What follows is a table of density and volume per atom for 7 crystals that contain oxygen, computed with optB88-vdW in VASP. The mean atomic mass column did not need any calculation, since it comes straight from the chemical formula.

```
crystal         structure  density (g/cm³)  volume per atom (Å³)  mean atomic mass (u)
BiClO              P4/nmm              7.6                 19.01                  86.8
FePbO3   cubic perovskite              9.0                 11.48                  62.2
BPO4                  I-4              2.8                 10.46                  17.6
TiO               WC type              5.5                  9.72                  31.9
MgO2                 Pa-3              3.3                  9.56                  18.8
Al2O3                 R-3              3.7                  9.10                  20.4
Al2O3                R-3c              3.9                  8.67                  20.4
```

FePbO3 has the highest density in the table, at 9.0 g/cm³. The lowest density belongs to BPO4, at 2.8 g/cm³. The density and the mean atomic mass mostly move together in this table, with a higher density usually meaning a higher mean atomic mass. Compare FePbO3 with BiClO: the density is 9.0 g/cm³ for FePbO3 and 7.6 g/cm³ for BiClO, so FePbO3 has the higher density. Even so, its mean atomic mass of 62.2 u is lower than the 86.8 u of BiClO. It may look odd that BiClO is less dense than FePbO3 when its atoms are heavier. The explanation is that they take up more room, 19.01 Å³ per atom against 11.48 Å³. Density is mean atomic mass over volume per atom, so the extra volume more than makes up for the extra mass.